Table of band gaps: crystals of two elements

The table below lists the band gaps of 11 crystals of two elements, as calculated with PBE0 in VASP. Before these calculations, the structures were relaxed with PBE. The mean atomic mass follows from the formula of each crystal and is not among the calculated results.

```
crystal	structure	band gap (eV)	mean atomic mass (u)
Ge13Sn	Cm	0.271	76
BaTe	rock salt	3.051	132
SnO2	rutile	3.084	50
MgTe	zinc blende	3.800	76
TiO2	I4_1/amd	4.263	27
SnO2	P6_222	4.278	50
TiO2	P4_2/nmc	4.724	27
Gd2O3	P-3m1	6.203	72
SiO2	P4_32_12	8.063	20
SiO2	P4_12_12	8.068	20
SiO2	P6_222	8.119	20
```

Looking down the column for band gap, we find the largest value for SiO2 (P6_222) (8.119 eV) and the smallest for Ge13Sn (0.271 eV). By and large, the mean atomic mass falls as the band gap rises in this table, so that a larger band gap usually means a lower mean atomic mass. The tendency has exceptions. One is Gd2O3, which has a larger band gap than TiO2 (I4_1/amd) (6.203 eV against 4.263 eV) but a mean atomic mass of 72 u, higher than the 27 u of TiO2 (I4_1/amd). The 3 crystals that contain silicon have a mean band gap of 8.083 eV, the others one of 3.709 eV. A similar band gap does not mean a similar mean atomic mass. For BaTe the values are 3.051 eV and 132 u, for SnO2 (rutile) they are 3.084 eV and 50 u.